Mean nearest-neighbour distance, surface energy and work function for a set of films with (10-10) faces

Calculations with PBEsol in SIESTA 5.4.2 provide the mean nearest-neighbour distance, surface energy and work function of the 9 films with (10-10) faces shown in the table below.

| crystal | crystal structure | film | mean nearest-neighbour distance (Å) | surface energy (J/m²) | work function (eV) |
|---|---|---|---|---|---|
| SiC(10-10) | NiAs type | 7.4 Å | 1.9944 | 3.4 | 5.967 |
| CuSe(10-10) | NiAs type | 10.1 Å | 2.5385 | 0.7 | 5.591 |
| NiCu(10-10) | R-3m | 5.7 Å | 2.4041 | 2.8 | 4.658 |
| Re(10-10) | P6_3/mmc | 9.6 Å | 2.6627 | 3.6 | 4.536 |
| LiAg3(10-10) | P6_3/mmc | 9.8 Å | 2.7717 | 1.1 | 4.175 |
| CoCuSn2(10-10) | P-3m1 | 13.8 Å | 2.5234 | 1.4 | 4.161 |
| GeSn(10-10) | NiAs type | 13.3 Å | 2.8317 | 0.5 | 4.152 |
| CoPdSn2(10-10) | P-3m1 | 6.8 Å | 2.5402 | 1.4 | 4.054 |
| Sc(10-10) | hcp | 5.7 Å | 3.0300 | 1.4 | 2.474 |

The table shows a broad inverse tendency: where the work function is larger, the mean nearest-neighbour distance is usually smaller. Re(10-10) departs from this trend. Its work function is larger than that of CoCuSn2(10-10) (4.536 eV against 4.161 eV), yet its mean nearest-neighbour distance is larger (2.6627 Å against 2.5234 Å).